# Effective electron mass and minimum direct gap in crystals of three elements

Listed here are 16 crystals of three elements with their effective electron mass and minimum direct gap, as calculated with PBE in VASP 6.6.1.

| crystal | electron mass (mₑ) | minimum direct gap (eV) |
|---|---|---|
| Ga6As5P (P3m1) | 0.027 | 0.3 |
| SrZn2N2 (P-3m1) | 0.072 | 0.4 |
| CdGeN2 (P2_1/c) | 0.109 | 0.8 |
| Ag2SeBr6 (Fm-3m) | 0.274 | 1.0 |
| Sc5InN6 (P2/m) | 0.280 | 0.5 |
| K6HgTe4 (P6_3mc) | 0.285 | 1.3 |
| Sc2Zn2O5 (P6_3/mmc) | 0.331 | 2.5 |
| Al2PN (P-4m2) | 0.339 | 1.7 |
| Al3BN4 (P3m1) | 0.356 | 4.2 |
| TiGeO4 (Pmmm) | 0.474 | 1.3 |
| Ag3PS3 (R3c) | 0.482 | 1.8 |
| ZnSiCl6 (R-3) | 0.534 | 2.2 |
| LuYO3 (cubic perovskite) | 0.581 | 1.8 |
| Zr3Si3N8 (C2) | 0.731 | 1.6 |
| MgPb2F6 (P-3m1) | 0.760 | 4.8 |
| TaBiSe4 (I4_1/amd) | 2.393 | 2.6 |

Where one crystal has a larger effective electron mass than another, its minimum direct gap is usually larger too. The minimum direct gap of Zr3Si3N8 is smaller than that of Sc2Zn2O5 (1.6 eV against 2.5 eV), even though Zr3Si3N8 has the larger effective electron mass (0.731 mₑ against 0.331 mₑ). I also find the tendency broken by LuYO3 and Al3BN4. The effective electron mass of LuYO3 is larger, 0.581 mₑ compared with 0.356 mₑ for Al3BN4, but its minimum direct gap is smaller, at 1.8 eV against 4.2 eV.